Calculated band gap and effective electron mass of crystals of three elements

For 10 crystals of three elements, the band gap and effective electron mass below were calculated with PBEsol+SOC using VASP. The structures used here are those relaxed with PBEsol.

```
crystal                   band gap (eV)  electron mass (mₑ)
LaCO (C2/m)                        2.89                1.46
Zr3HfO8 (P-4m2)                    4.06                0.81
LaSbO3 (R3m)                       3.46                0.80
YCO (C2/m)                         2.87                0.78
ScSbO3 (R3m)                       3.27                0.60
KPbF3 (cubic perovskite)           1.79                0.39
Al3AsP2 (P3m1)                     1.14                0.32
GdInO3 (P-3m1)                     1.29                0.31
GdInO3 (P3m1)                      1.57                0.27
YAlN2 (P3m1)                       1.76                0.25
```

The band gap ranges from 1.14 eV for Al3AsP2 to 4.06 eV for Zr3HfO8. Where the effective electron mass is larger, the band gap is mostly larger as well. The tendency fails for Al3AsP2 compared with YAlN2: effective electron mass 0.32 mₑ against 0.25 mₑ, yet band gap 1.14 eV against 1.76 eV, so its band gap is smaller despite its larger effective electron mass. The same reversal holds for LaCO relative to LaSbO3: a larger effective electron mass (1.46 mₑ against 0.80 mₑ) together with a smaller band gap (2.89 eV against 3.46 eV). Of the crystals, 7 contain oxygen. Their mean band gap is 2.77 eV, against 1.56 eV for the rest.